**Band gaps of crystals of space group R-3m that contain germanium**

This table holds the band gaps of 10 crystals of space group R-3m that contain germanium. The numbers come from PBE calculations run in Quantum ESPRESSO. Structure relaxation was a separate step. It used another method, PBEsol. Note the difference: the mean atomic mass is not computed. It is fixed by the formula.

```
crystal	mean atomic mass (u)	band gap (eV)
Ir4SiGe	145	0.000
PtGeF6	48	1.741
GeSnS2	64	0.000
SiGe5N8	36	2.239
Hf3Ge3N8	62	0.000
SiGe3	61	0.261
CaGe2	62	0.000
Ag2Ge2O3	58	0.706
Si3Ge3N8	30	2.680
GeSb2Te4	118	0.000
```

Compare the band gap and mean atomic mass columns. Mostly, where the band gap is larger, the mean atomic mass is lower. The mean band gap is 1.640 eV for the 3 crystals that contain nitrogen. It is 0.387 eV for the remaining crystals.

Expect the PBE band gaps to be somewhat smaller than measured values.